For 6 crystals of three elements, the densities of states near the Fermi level were calculated with r2SCAN using GPAW 26.7.0, and the table gives the results. Unlike the other columns, the mean atomic mass follows directly from the formula.

| crystal | DOS within 0.2 eV of the Fermi level (states/eV per atom) | mean atomic mass (u) |
|---|---|---|
| AlGaCo (half-Heusler) | 0.63 | 51.88 |
| ScAgGe (P-62m) | 0.16 | 75.15 |
| Al6CuRh (P-6m2) | 0.32 | 41.04 |
| NiPtSi4 (R-3m) | 0.31 | 61.02 |
| ZrAlNi2 (Heusler) | 0.77 | 58.90 |
| CuAg3Sn2 (Immm) | 0.31 | 104.10 |

Crystals with a higher density of states near the Fermi level mostly have a lower mean atomic mass. The tendency fails for ZrAlNi2 and Al6CuRh. Although ZrAlNi2 has the higher density of states near the Fermi level, 0.77 states/eV per atom against 0.32 states/eV per atom, its mean atomic mass of 58.90 u is higher than the 41.04 u of Al6CuRh.

For the rest of the table the mean density of states near the Fermi level is 0.26 states/eV per atom, compared with 0.57 states/eV per atom for the 3 crystals that contain aluminium. ZrAlNi2 has the highest density of states near the Fermi level, 0.77 states/eV per atom, while ScAgGe has the lowest, 0.16 states/eV per atom.